# Crystals of space group R-3m that contain oxygen and their calculated minimum direct gaps

The minimum direct gaps given here for 13 crystals of space group R-3m that contain oxygen were obtained by calculation, with PBE0@PBE as the method and GPAW as the code. Structural relaxation was carried out earlier with PBEsol, and the relaxed structures served as input for these calculations. Unlike the other columns, the mean atomic mass comes from the formula of each crystal rather than from the calculations.

| crystal | mean atomic mass (u) | minimum direct gap (eV) |
|---|---|---|
| KLaO2 | 53 | 6.2 |
| LiInO2 | 38 | 4.7 |
| K2CaC2O6 | 22 | 7.3 |
| Cs2O | 94 | 3.6 |
| CsNaI2O8 | 45 | 5.2 |
| KNaI2O8 | 37 | 5.1 |
| NaAlO2 | 20 | 7.5 |
| Rb2Sn2O3 | 65 | 2.3 |
| ZrSiO4 | 31 | 4.0 |
| Ca3P2O8 | 24 | 8.4 |
| Zn2Al3GaO8 | 29 | 6.2 |
| MgZnO2 | 30 | 5.6 |
| Pb3P2O8 | 62 | 5.6 |

The largest minimum direct gap in this set belongs to Ca3P2O8 (8.4 eV), and the smallest minimum direct gap belongs to Rb2Sn2O3 (2.3 eV). For most pairs of crystals in the table, the one whose mean atomic mass is higher has the smaller minimum direct gap.

A counterexample appears with Pb3P2O8 and ZrSiO4: with 62 u against 31 u, Pb3P2O8 has the higher mean atomic mass, and still its minimum direct gap is larger, at 5.6 eV compared with 4.0 eV. The comparison of KLaO2 with KNaI2O8 gives another exception. Although the mean atomic mass of KLaO2 is higher at 53 u, against 37 u for KNaI2O8, its minimum direct gap of 6.2 eV is larger than the 5.1 eV found for KNaI2O8.